The table holds calculated refractive index and minimum direct gap. It covers 7 crystals that contain scandium. The calculations used PBE in VASP.

| crystal | structure | long-wavelength refractive index | minimum direct gap (eV) |
|---|---|---|---|
| Sc3AlIn2N6 | C2/m | 2.94 | 1.8 |
| RbScF4 | P4/mbm | 1.48 | 6.1 |
| Y2ScInN4 | C2/m | 3.07 | 1.4 |
| ScGa2N3 | P6_3mc | 2.54 | 2.1 |
| Cs2ScAgCl6 | Fm-3m | 1.83 | 3.3 |
| RbScZnN2 | P-4m2 | 2.29 | 1.9 |
| LaScAl2O6 | P-3m1 | 2.04 | 3.9 |

As a rule, the minimum direct gap is smaller where the refractive index is higher. The rule is not strict. Not every pair fits. For ScGa2N3 the refractive index is 2.54 and the minimum direct gap is 2.1 eV. For RbScZnN2 they are 2.29 and 1.9 eV. The minimum direct gap of ScGa2N3 is larger, although its refractive index is higher. Split the table. The 4 crystals that contain nitrogen average 1.8 eV in minimum direct gap. The others average 4.4 eV. The minimum direct gap ranges from 1.4 eV for Y2ScInN4 to 6.1 eV for RbScF4.